Calculations with Stillinger-Weber in LAMMPS 22 Jul 2025 supply the volume per atom and density of the 12 crystals of space group P1 that contain tellurium shown below. The mean atomic mass given in the table is determined by the composition alone and does not derive from the calculations.

| crystal | volume per atom (Å³) | density (g/cm³) | mean atomic mass (u) |
|---|---|---|---|
| Zn5TeSeS3 | 22.2 | 4.700 | 63 |
| Zn4TeSe2S | 23.6 | 5.101 | 72 |
| Cd12TeSeS10 | 25.8 | 5.040 | 78 |
| Zn4Cd8Te4SeS7 | 26.1 | 5.239 | 82 |
| Zn4Cd8Te4Se3S5 | 26.6 | 5.386 | 86 |
| Zn4Cd8Te4Se5S3 | 27.1 | 5.521 | 90 |
| Cd5Hg3Te6SeS | 31.8 | 6.655 | 128 |
| ZnCdHgTe3 | 31.9 | 6.601 | 127 |
| ZnHg4Te5 | 32.6 | 7.681 | 151 |
| Zn2Cd3Hg5Te10 | 32.6 | 6.988 | 137 |
| ZnCd3HgTe5 | 32.7 | 6.299 | 124 |
| ZnCd2Hg3Te6 | 32.8 | 6.984 | 138 |

At the upper end of the range in volume per atom stands ZnCd2Hg3Te6, with 32.8 Å³. At the lower end stands Zn5TeSeS3, with 22.2 Å³. A tendency is apparent: the volume per atom is mostly larger in those crystals where the mean atomic mass is higher. An exception is found in Cd5Hg3Te6SeS and ZnCd3HgTe5. The mean atomic mass of Cd5Hg3Te6SeS is higher (128 u against 124 u), but its volume per atom, at 31.8 Å³, is smaller than that of ZnCd3HgTe5, at 32.7 Å³.

Some of these crystals exist only on paper, and calculations of this type do not indicate whether all of them can be produced.